Crystals of space group R3m that contain selenium: formation energy and lattice parameter a

The table below gives calculated formation energy and lattice parameter a for 9 crystals of space group R3m that contain selenium, obtained with optB86b-vdW as implemented in VASP. The column giving mean atomic mass is obtained from each formula and is not an outcome of the calculations.

| crystal | formation energy (eV/atom) | a (Å) | mean atomic mass (u) |
|---|---|---|---|
| Mg2Zn3SeS4 | -1.089 | 3.9273 | 45.2 |
| Mg2Hg3SeS4 | -0.684 | 4.1780 | 85.8 |
| Al2TeSe | -0.519 | 3.9311 | 65.1 |
| MoTeSe | -0.446 | 3.4198 | 100.8 |
| Ga2TeSe | -0.419 | 3.9517 | 86.5 |
| SnBiSbSe4 | -0.381 | 4.1440 | 109.3 |
| In2TeSe | -0.366 | 4.2009 | 109.1 |
| GeSb2Se4 | -0.263 | 4.0201 | 90.3 |
| GeSb2Te2Se2 | -0.179 | 4.1591 | 104.2 |

In most cases, the entries with a higher formation energy are also those with a higher mean atomic mass. GeSb2Se4 and SnBiSbSe4 go against this tendency. The formation energy of GeSb2Se4 is higher (-0.263 eV/atom compared with -0.381 eV/atom), but its mean atomic mass, at 90.3 u, is lower than the 109.3 u of SnBiSbSe4. The values of formation energy span from -1.089 eV/atom (Mg2Zn3SeS4) up to -0.179 eV/atom (GeSb2Te2Se2). The entries Al2TeSe -0.519 eV/atom, Ga2TeSe -0.419 eV/atom, In2TeSe -0.366 eV/atom differ in a single element, taken from successive rows of one group. Going down the group, the formation energy increases each time.